## Substitution energy and density of states near the Fermi level of point defects in crystals that contain silver from calculation

Calculated substitution energy and density of states near the Fermi level of 8 point defects in crystals that contain silver are collected in the table. All values were obtained with LDA in GPAW 26.7.0.

| crystal | crystal structure | defect | substitution energy (eV) | DOS within 0.4 eV of the Fermi level (states/eV per atom) |
|---|---|---|---|---|
| MgAg2 | Immm | Cu-doped, cell of 27 atoms | 0.86 | 0.28 |
| AgAu2Sn | P-6m2 | Pb-doped, cell of 32 atoms | 0.31 | 0.45 |
| Li2AgSn | Heusler | Cd-doped, cell of 32 atoms | 0.23 | 0.25 |
| Ag3Bi | Cu3Au type | Pb-doped, cell of 32 atoms | −0.05 | 0.30 |
| SrAlAg2Sb | I4mm | La-doped, cell of 25 atoms | −0.43 | 0.29 |
| Al4Ni2AgRu | P4/mmm | Li-doped, cell of 32 atoms | −0.43 | 0.43 |
| LiAg7 | Fm-3m | Mg-doped, cell of 32 atoms | −0.87 | 0.29 |
| Al6CuAg | P4/mmm | Pt-doped, cell of 32 atoms | −1.68 | 0.35 |

No systematic trend connects the density of states near the Fermi level with the substitution energy in the table. The highest density of states near the Fermi level in the set belongs to Pb-doped AgAu2Sn, at 0.45 states/eV per atom, while Cd-doped Li2AgSn has the lowest density of states near the Fermi level, at 0.25 states/eV per atom. Defect energies are for neutral defects, with atoms exchanged with the pure elements.